## Effective electron mass, longitudinal speed of sound, transverse speed of sound and elastic constant C33 of crystals of four elements

Given below: effective electron mass, longitudinal speed of sound, transverse speed of sound and elastic constant C33 of 8 crystals of four elements. All values were calculated with HSE06, using the unnamed plane-wave code. It remains open from these calculations whether all of these crystals can be made. Some of them are known only on paper.

| crystal | structure | electron mass (mₑ) | longitudinal speed of sound (km/s) | transverse speed of sound (km/s) | C33 (GPa) |
|---|---|---|---|---|---|
| Mg2GaAgSe4 | I-42m | 0.2 | 4.2 | 2.035 | 62.04 |
| Ba2AgSbO6 | I4/m | 4.0 | 4.9 | 2.459 | 127.24 |
| Ga2CuPS2 | I-4m2 | 0.2 | 5.7 | 3.162 | 114.36 |
| ZnAl2SiAs4 | I-42m | 0.3 | 5.7 | 3.309 | 116.81 |
| SrMnTeO6 | P312 | 2.1 | 6.0 | 3.304 | 128.19 |
| Ca2ScBiO6 | R-3 | 0.7 | 6.5 | 3.682 | 167.17 |
| SrMnSO6 | P312 | 1.2 | 7.2 | 3.965 | 173.87 |
| YScCO | P6_3mc | 0.8 | 7.4 | 4.029 | 246.08 |

YScCO has the highest elastic constant C33 in the table, 246.08 GPa, and Mg2GaAgSe4 the lowest, 62.04 GPa. The longitudinal speed of sound tends to be higher where the elastic constant C33 is higher. This does not hold for Ba2AgSbO6 and Ga2CuPS2. The elastic constant C33 of Ba2AgSbO6, 127.24 GPa, exceeds the 114.36 GPa of Ga2CuPS2, but the longitudinal speed of sound of Ba2AgSbO6 is lower: 4.9 km/s against 5.7 km/s. For the 5 crystals that contain oxygen, the elastic constant C33 averages 168.51 GPa. For the remaining crystals it averages 97.74 GPa.